For 11 crystals of space group Pmmm, we calculated the volume per atom, longitudinal speed of sound and transverse speed of sound using PET-OMat-S as implemented in UPET 0.3.1, and the results are collected here.

| crystal | volume per atom (Å³) | longitudinal speed of sound (km/s) | transverse speed of sound (km/s) |
|---|---|---|---|
| MgSnS2 | 21.612 | 5.1 | 2.77 |
| CoNiMo2 | 13.011 | 6.2 | 3.22 |
| Fe2CoPt | 12.747 | 4.7 | 2.16 |
| Co3Ag | 12.734 | 4.9 | 2.54 |
| CoNiCuPt | 12.421 | 4.6 | 2.42 |
| Ta3WO8 | 12.234 | 5.8 | 2.86 |
| Hf2TiNbO8 | 12.137 | 6.8 | 3.59 |
| Ni2CuIr | 12.087 | 5.0 | 2.62 |
| ScCrH2 | 10.092 | 5.3 | 2.52 |
| Zr2NbMoB8 | 9.656 | 8.9 | 5.52 |
| NbCr3C4 | 9.394 | 7.9 | 4.53 |

Crystals with a higher longitudinal speed of sound tend to have a higher transverse speed of sound as well. Compare ScCrH2 and Ni2CuIr: the longitudinal speed of sound is higher for ScCrH2 (5.3 km/s against 5.0 km/s), while the transverse speed of sound of ScCrH2 is lower (2.52 km/s against 2.62 km/s). At the two ends of the transverse speed of sound range sit Zr2NbMoB8, with 5.52 km/s, and Fe2CoPt, with 2.16 km/s.